### Table of elastic constant C33 and shear modulus for crystals that contain caesium

This entry lists 7 crystals that contain caesium together with their elastic constant C33 and shear modulus, which I obtained from MACE-MPA-0 calculations in MACE 0.3.16.

| crystal | structure | C33 (GPa) | shear modulus (GPa) |
|---|---|---|---|
| CsSnI2Cl | P4/mmm | 40.82 | 9 |
| Cs2BrCl | P4/mmm | 31.93 | 6 |
| CsRbI2 | R-3m | 14.32 | 5 |
| CsPbI2Cl | P4/mmm | 42.88 | 7 |
| Cs2LiGaI6 | P4/mmm | 4.15 | 4 |
| CsSnI2Br | P4/mmm | 43.28 | 8 |
| CsAsO2 | P6_3/mmc | 128.55 | 37 |

Of all entries, CsAsO2 comes out with the highest elastic constant C33 (128.55 GPa), while Cs2LiGaI6 has the lowest (4.15 GPa). As a rule, a higher shear modulus goes with a higher elastic constant C33 in this table. Compare CsSnI2Cl with CsPbI2Cl: the first has the higher shear modulus (9 GPa against 7 GPa) and still the lower elastic constant C33 (40.82 GPa against 42.88 GPa). Keep in mind that calculations of this kind do not establish that the crystals can be made. Some exist only on paper.